# Crystals of space group P4mm that contain silicon: calculated lattice parameter a and elastic constant C44

Using SevenNet-l3i5 calculations run in SevenNet, the lattice parameter a and elastic constant C44 were determined for 9 crystals of space group P4mm that contain silicon. The results are shown below.

```
crystal       a (Å)  C44 (GPa)
Nb2V2SiGe    3.5953       72.7
V2Mn2SiGe    3.4326       64.0
PdPt2Si3     3.4192       40.0
Pd3IrSi4     3.3457       47.2
TaWSi3Ge     3.2731      103.4
RuWSi3Ge     3.2271       71.2
VWSi3Ge      3.2205      112.0
Ni3PdPt2Si6  3.2098       54.8
CoNi3Pt2Si6  3.1581       69.5
```

The two ends of the range in elastic constant C44 are marked by VWSi3Ge, with 112.0 GPa, and by PdPt2Si3, with 40.0 GPa. No clear relation between the lattice parameter a and the elastic constant C44 is apparent in this table. For VWSi3Ge and Ni3PdPt2Si6, the lattice parameter a takes almost the same value (3.2205 Å and 3.2098 Å), whereas the elastic constant C44 clearly does not (112.0 GPa and 54.8 GPa). For the 3 crystals that contain tungsten, the elastic constant C44 averages 95.5 GPa. The remaining entries average 58.0 GPa.